**Table of minimum direct gaps for crystals that contain arsenic**

The table lists the minimum direct gaps of 9 crystals that contain arsenic, calculated with GLLB-SC in GPAW. Before these calculations, the structures were relaxed with r2SCAN+D3(BJ). The mean atomic mass comes from the formula alone, not from the calculations.

\begin{tabular}{lrr}
\hline
crystal & minimum direct gap (eV) & mean atomic mass (u) \\
\hline
AsF5 (P6\_3/mmc) & 8.7 & 28 \\
AsPO4 (Pnma) & 7.7 & 28 \\
As2O3 (Fd-3m) & 6.6 & 40 \\
AsCl3 (P2\_12\_12\_1) & 6.2 & 45 \\
AsI3 (R-3) & 3.4 & 114 \\
SbAsI6 (R3) & 3.0 & 120 \\
AsSI (Pnma) & 2.5 & 78 \\
Hg3AsSe3SI (P6\_3mc) & 2.2 & 119 \\
AlBAs2 (Pmm2) & 1.2 & 47 \\
\hline
\end{tabular}

A higher mean atomic mass generally goes with a smaller minimum direct gap. An exception: SbAsI6, with a higher mean atomic mass than AlBAs2 (120 u against 47 u), has a minimum direct gap of 3.0 eV, which is larger than the 1.2 eV of AlBAs2. In the table, AsF5 has the largest minimum direct gap, at 8.7 eV, and AlBAs2 has the smallest minimum direct gap, at 1.2 eV.